Crystals of space group P3m1 that contain nitrogen and their effective hole mass, Debye temperature and lattice parameter a

For 7 crystals of space group P3m1 that contain nitrogen, effective hole mass, Debye temperature and lattice parameter a were calculated with the unnamed code at the r2SCAN level, and the results are collected below.

| crystal | hole mass (mₑ) | elastic Debye temperature (K) | a (Å) |
|---|---|---|---|
| AlGaIn4N6 | 0.24 | 447.41 | 3.41 |
| AlIn3N4 | 0.24 | 442.36 | 3.43 |
| AlGa2In3N6 | 0.37 | 487.50 | 3.34 |
| ScIn3N4 | 0.38 | 402.30 | 3.54 |
| ZrCdN2 | 0.45 | 410.04 | 3.35 |
| InAlN2 | 0.58 | 537.65 | 3.32 |
| YScInN3 | 0.62 | 591.20 | 3.34 |

For Debye temperature, the range runs from 402.30 K for ScIn3N4 up to 591.20 K for YScInN3. Looking across the table, Debye temperature tends to fall as lattice parameter a rises, although the trend is not strict. The trend does not hold for AlGaIn4N6 and ZrCdN2. Although AlGaIn4N6 has the larger lattice parameter a (3.41 Å against 3.35 Å), its Debye temperature is higher: 447.41 K against 410.04 K.